# Computed formation energy and mean nearest-neighbour distance of crystals that contain tin

Given below: formation energy and mean nearest-neighbour distance of 15 crystals that contain tin. All values were calculated with PBEsol, using the unnamed plane-wave code.

```
crystal       structure  formation energy (eV/atom)  mean nearest-neighbour distance (Å)
SnF3              Fm-3m                     -2.4092                                 2.04
Zr2HfSnTe2O6       Fmm2                     -2.3065                                 2.18
SrCa5GeSnO2        Amm2                     -1.6325                                 2.56
CsSnBr3            Pnma                     -1.3540                                 3.03
YAgSn             P-62m                     -0.6670                                 2.91
LiAg2Sn         Heusler                     -0.2541                                 2.84
InNiSn           I4/mmm                     -0.1534                                 2.69
AuSn2Sb2           Aea2                     -0.0210                                 2.88
AlCu2Sn3           Fmm2                      0.0071                                 2.74
Ge15Sn             P3m1                      0.0324                                 2.47
Mn3Fe3Sn2         P-6m2                      0.0674                                 2.49
Ge3Sn4Pb             Pm                      0.0910                                 2.62
Si5GeSnC             Cm                      0.2670                                 2.17
GeSn2Pb4C            Pm                      0.4085                                 2.63
Si3GeSn2C4          R3m                      0.4616                                 2.02
```

No clear link between formation energy and mean nearest-neighbour distance is visible here. The formation energy is highest for Si3GeSn2C4 (0.4616 eV/atom) and lowest for SnF3 (-2.4092 eV/atom).

It remains open from these calculations whether all of these crystals can be made. Some of them are known only on paper.